## Calculated minimum direct gaps of crystals that contain aluminium

The table below gives the minimum direct gaps of 9 crystals that contain aluminium, calculated with revPBE+D3 in GPAW. All crystal structures were relaxed beforehand with PBEsol. The mean atomic mass is not a calculated result but follows from the formula.

```
crystal           structure  minimum direct gap (eV)  mean atomic mass (u)
LaAlO3     cubic perovskite                    3.685                 42.78
Al5InP6                P3m1                    2.133                 36.30
Al6As5P                P3m1                    2.087                 47.29
AlGa2As2P             I-4m2                    1.471                 57.87
Al5InAs6               P3m1                    1.206                 58.27
Al2GaSb3               Imm2                    1.062                 81.49
Al5InSb6               P3m1                    0.972                 81.69
AlGa5As6               Pmm2                    0.836                 68.76
Al4Sb3P                Pmm2                    0.725                 63.02
```

On the whole, a higher mean atomic mass goes with a smaller minimum direct gap. Compare Al2GaSb3 with Al4Sb3P: the mean atomic mass is 81.49 u for Al2GaSb3 and 63.02 u for Al4Sb3P, so higher for Al2GaSb3, whereas the minimum direct gap of Al2GaSb3, 1.062 eV, is larger than that of Al4Sb3P, 0.725 eV. Down the group the minimum direct gap decreases without interruption (Al5InP6 2.133 eV, Al5InAs6 1.206 eV, Al5InSb6 0.972 eV).